A table of density of states near the Fermi level and maximum atomic spin moment for platinum vacancies

This table collects calculated density of states near the Fermi level and maximum atomic spin moment for 9 platinum vacancies, obtained with PBE in VASP 6.6.1.

```
crystal,crystal structure,defect,DOS within 0.4 eV of the Fermi level (states/eV per atom),max. spin moment of an atom (μB)
MnPtSb,half-Heusler,"Pt vacancy, cell of 23 atoms",0.35,3.9
FeHgPt2,P4/mmm,"Pt vacancy, cell of 31 atoms",0.65,3.1
MnPt3,Cu3Au type,"Pt vacancy, cell of 31 atoms",0.85,3.8
Mn5Pt2Re,P4/mmm,"Pt vacancy (next to 12 Mn), cell of 31 atoms",0.93,3.2
FePt,R-3m,"Pt vacancy, cell of 31 atoms",0.99,2.9
FePt3,P4/mmm,"Pt vacancy (site 2 of 2), cell of 31 atoms",1.00,3.3
Fe6NiPt,Fm-3m,"Pt vacancy, cell of 31 atoms",1.17,2.7
NiPt,P4/mmm,"Pt vacancy, cell of 31 atoms",1.48,0.8
Ni2PdPt,Pmmm,"Pt vacancy, cell of 31 atoms",1.49,0.8
```

Crystals with a larger maximum atomic spin moment mostly have a lower density of states near the Fermi level. The Pt vacancy in FePt3 goes against this tendency: its maximum atomic spin moment is larger than that of the Pt vacancy in FeHgPt2 (3.3 μB against 3.1 μB), yet its density of states near the Fermi level is higher (1.00 states/eV per atom against 0.65 states/eV per atom).